We start with 14 point defects in crystals that contain silicon. Their defect formation energy, maximum shift of a host atom and outward shift of the neighbours were calculated with PBEsol in VASP, and the table shows the results.

\begin{tabular}{lrrrrr}
\hline
crystal & crystal structure & defect & defect formation energy (eV) & max. shift of a host atom (Å) & mean outward shift of neighbours (Å) \\
\hline
SiC & wurtzite & Si vacancy, cell of 35 atoms & 7.4 & 0.19 & 0.182 \\
Mg2SiSnN4 & I-4 & Mg-on-Si antisite, cell of 40 atoms & 5.9 & 0.27 & 0.267 \\
Cr3Si & Pm-3n & Si vacancy, cell of 31 atoms & 4.2 & 0.06 & -0.056 \\
Si & P6\_3/mmc & Si vacancy, cell of 35 atoms & 3.3 & 0.32 & -0.228 \\
HfTa2Si6 & C222 & Si vacancy (10-fold site), cell of 35 atoms & 3.0 & 0.16 & -0.021 \\
Si7C & Cm & C-on-Si antisite (site 6 of 7), cell of 32 atoms & 2.7 & 0.67 & -0.041 \\
NbNiSi & half-Heusler & Nb-on-Ni antisite, cell of 24 atoms & 2.6 & 0.12 & 0.086 \\
Ru4Si3Ge & R3 & Ge-on-Ru antisite (next to 1 Ge, 6 Ru and 6 Si), cell of 32 atoms & 2.4 & 0.23 & 0.025 \\
NbSi3C4 & R3m & Nb-on-Si antisite (site 1 of 3), cell of 32 atoms & 1.8 & 0.21 & 0.127 \\
Si2GeSn3N8 & Pm & N vacancy (site 6 of 8), cell of 27 atoms & 1.5 & 0.79 & 0.785 \\
HfPtSi & Pnma & Pt-on-Si antisite, cell of 24 atoms & 1.5 & 0.18 & 0.041 \\
Si3Ge2C & I-4m2 & C-on-Si antisite (next to 4 Ge), cell of 30 atoms & 1.2 & 0.28 & -0.285 \\
SiSnC2 & P3m1 & C vacancy (next to 1 Si), cell of 31 atoms & 0.8 & 0.10 & 0.035 \\
Si3GeSn2 & P3m1 & Ge-on-Si antisite (next to 3 Si and 1 Sn), cell of 24 atoms & -0.1 & 0.04 & 0.042 \\
\hline
\end{tabular}

We looked for a connection between defect formation energy and maximum shift of a host atom in these data but found none that is clear. The maximum shift of a host atom ranges from 0.04 Å for the Ge-on-Si antisite in Si3GeSn2 up to 0.79 Å for the N vacancy in Si2GeSn3N8.

We treat every defect as neutral, and the defect energies assume that atoms are exchanged with the pure elements.